## Calculated volume per atom, band gap, density and formation energy of crystals of space group P1

This table contains 13 crystals of space group P1 together with their volume per atom, band gap, density and formation energy. None of the values were taken from elsewhere, since I calculated all of them with PBEsol in SIESTA.

```
crystal,volume per atom (Å³),band gap (eV),density (g/cm³),formation energy (eV/atom)
Si3GeN4O2,12.3,4.3,3.3,-1.496
Al5Ga3C2O8,13.1,3.4,3.5,-1.971
Y2TaNbO8,11.7,2.6,6.8,-3.309
ZrHf2Si3N8,11.6,2.6,6.6,-1.454
WMo3O12,13.0,1.6,5.3,-2.082
Mg3ZnCd2O6,13.2,1.3,4.8,-2.047
Ga2HgS4,21.7,1.1,5.1,-0.726
CdPb3Te2SeS,29.0,0.5,7.9,-0.471
Pd2As3P,18.7,0.2,6.9,-0.268
HfW3O8,10.4,0.0,11.4,-2.211
Si4Ge6SnPb,24.4,0.0,5.0,0.099
Co2NiPdSi4,11.5,0.0,7.1,-0.563
Ni2PtRuSi2Ge2,13.8,0.0,9.3,-0.481
```

As far as I can see, the formation energy tends to be higher where the volume per atom is larger, with some exceptions. I noticed at least one case that does not fit. With 13.2 Å³, the volume per atom of Mg3ZnCd2O6 is larger than the 11.5 Å³ of Co2NiPdSi4, but the formation energy of Mg3ZnCd2O6 is lower, at −2.047 eV/atom against −0.563 eV/atom. A similar volume per atom does not mean a similar formation energy here. Y2TaNbO8 and ZrHf2Si3N8 have volumes per atom of 11.7 Å³ and 11.6 Å³, but formation energies of −3.309 eV/atom and −1.454 eV/atom.